The table lists the volume per atom, band gap and density of 6 crystals that contain scandium, calculated with PBE in VASP 6.6.1.

| crystal | structure | volume per atom (Å³) | band gap (eV) | density (g/cm³) |
|---|---|---|---|---|
| Y2Sc5N7 | R-3m | 12.430 | 0.00 | 4.777 |
| Sc3InN | Pm-3m | 17.910 | 0.00 | 4.890 |
| Sc2Ge2B | I4/mmm | 19.085 | 0.00 | 4.280 |
| Sc7GaN8 | R-3m | 11.310 | 0.18 | 4.556 |
| Sc2GaInN4 | P2/m | 11.511 | 1.59 | 5.959 |
| YScAl2O6 | R3 | 10.860 | 4.63 | 4.340 |

Band gap and volume per atom tend to move in opposite directions, a larger band gap mostly paired with a smaller volume per atom. Against this tendency, Sc2GaInN4 has a larger band gap than Sc7GaN8 (1.59 eV against 0.18 eV) and yet a larger volume per atom (11.511 Å³ against 11.310 Å³).

With PBE, calculated band gaps tend to fall short of measured ones.